Crystals that contain bromine: volume per atom and density

SevenNet 0.13.0 calculations with SevenNet-l3i5 give the volume per atom and density listed here for 13 crystals that contain bromine. Mean atomic mass is fixed by the formula, so it is not a result of these calculations. Not every crystal here is known to be makeable. Calculations of this kind cannot settle that, and some of these crystals exist only on paper.

| crystal | structure | mean atomic mass (u) | volume per atom (Å³) | density (g/cm³) |
|---|---|---|---|---|
| LiNiBrO6 | P312 | 26.8 | 10.8 | 4.11 |
| LiBr | rock salt | 43.4 | 21.0 | 3.44 |
| CaBr2 | rutile | 66.6 | 34.6 | 3.20 |
| K2AgSbBr6 | Fm-3m | 78.7 | 35.6 | 3.67 |
| Rb6Br5Cl | C2/m | 79.0 | 36.3 | 3.61 |
| K2WBr6 | Fm-3m | 82.4 | 33.5 | 4.08 |
| CsKBr2 | P4/mmm | 83.0 | 38.4 | 3.59 |
| DyBi2BrO4 | P4/mmm | 90.5 | 18.0 | 8.37 |
| Ba2BrN | R-3m | 92.1 | 30.3 | 5.04 |
| MgHgAsBr | P3m1 | 94.9 | 31.7 | 4.98 |
| Cs2AuPBr6 | P4/mmm | 97.3 | 32.9 | 4.91 |
| PbBrF | P4/nmm | 102.0 | 25.1 | 6.74 |
| Cs2SnPbBr6 | I4/mmm | 107.1 | 42.2 | 4.21 |

Where the mean atomic mass is higher, the density is usually higher too. The trend fails for Cs2SnPbBr6 against DyBi2BrO4. Mean atomic mass: 107.1 u and 90.5 u. Density: 4.21 g/cm³ and 8.37 g/cm³. So Cs2SnPbBr6 has the higher mean atomic mass, yet its density is lower. Cs2SnPbBr6 has the heavier atoms, yet it is the less dense of the two. Its atoms take up more room, 42.2 Å³ per atom against 18.0 Å³ for DyBi2BrO4, and this accounts for the difference. A similar mean atomic mass need not mean a similar density. DyBi2BrO4 has 90.5 u and 8.37 g/cm³, Ba2BrN has 92.1 u and 5.04 g/cm³. Density ranges from 3.20 g/cm³ for CaBr2 to 8.37 g/cm³ for DyBi2BrO4.